## Arsenic-doped crystals: substitution energy, distance to the site's neighbours and change in volume per atom from calculation

For 10 arsenic-doped crystals, the substitution energy, distance to the site's neighbours and change in volume per atom were computed with PET-OMAD-S+D3(BJ) in UPET 0.3.1, and the results appear in the table.

| crystal | crystal structure | defect | substitution energy (eV) | mean distance to neighbours (Å) | change in volume (%) |
|---|---|---|---|---|---|
| Ti4GeC3 | P-43m | As-doped, cell of 32 atoms | −1.821 | 2.3805 | −0.06 |
| In2SbP | P-4m2 | As-doped, cell of 32 atoms | −0.376 | 2.6092 | −1.28 |
| Si7Ge2C3 | Cm | As-doped, cell of 36 atoms | 0.087 | 2.3474 | 0.16 |
| TaP | I4_1md | As-doped, cell of 36 atoms | 0.945 | 2.5426 | 0.58 |
| W4SeS7 | P3m1 | As-doped, cell of 48 atoms | 1.032 | 2.5468 | −0.11 |
| GaS | R-3m | As-doped, +2.4% biaxial strain in the (0001) plane, cell of 64 atoms | 1.377 | 2.4148 | 0.03 |
| ZnCd2HgSe3S | Pm | As-doped, cell of 32 atoms | 1.409 | 2.4855 | −0.13 |
| HfSe2 | CdI2 type | As-doped, −0.75% biaxial strain in the (0001) plane, cell of 27 atoms | 1.865 | 2.6307 | −0.21 |
| Zn6Se5S | Cm | As-doped, cell of 24 atoms | 1.908 | 2.3518 | 0.03 |
| Zn3Hg2S5 | R3m | As-doped, cell of 30 atoms | 2.576 | 2.3787 | 0.91 |

There was no obvious pattern connecting the change in volume per atom to the substitution energy in this set. Each defect carried no charge, and its energy was counted relative to the pure elements with which atoms were exchanged.